Here we collect 13 crystals of space group P4/mmm and their bulk modulus and Young's modulus. Every value was calculated with PET-OMat-S, using UPET.

| crystal | bulk modulus (GPa) | Young's modulus (GPa) |
|---|---|---|
| CsRbSn2Br6 | 19.15 | 21 |
| Sn2TeS | 46.00 | 54 |
| LaCoNiGe2 | 102.69 | 110 |
| SrTaSeO2 | 114.63 | 114 |
| Al4CuIr | 115.10 | 125 |
| Al4Ni2AgRh | 145.85 | 125 |
| Mn2NiAu | 150.40 | 129 |
| Al2CoNi | 162.70 | 176 |
| Co7Cu | 179.02 | 226 |
| MnFe3Co2 | 192.67 | 225 |
| VNiIr2Si4 | 207.11 | 168 |
| Nb2NiWMo4 | 216.47 | 203 |
| TiNb4Ru5 | 221.71 | 169 |

In terms of Young's modulus, CsRbSn2Br6 sits at the low end with 21 GPa and Co7Cu at the high end with 226 GPa. There is a rough trend that the Young's modulus is higher where the bulk modulus is higher.

TiNb4Ru5 and Co7Cu do not follow this. The bulk modulus of TiNb4Ru5 is higher (221.71 GPa versus 179.02 GPa), but its Young's modulus of 169 GPa is lower than the 226 GPa of Co7Cu. VNiIr2Si4 and Al2CoNi also go against the trend: the bulk modulus of VNiIr2Si4 is higher (207.11 GPa against 162.70 GPa), yet its Young's modulus is lower (168 GPa against 176 GPa). The 4 crystals that contain cobalt have a mean Young's modulus of 184 GPa, the others one of 123 GPa.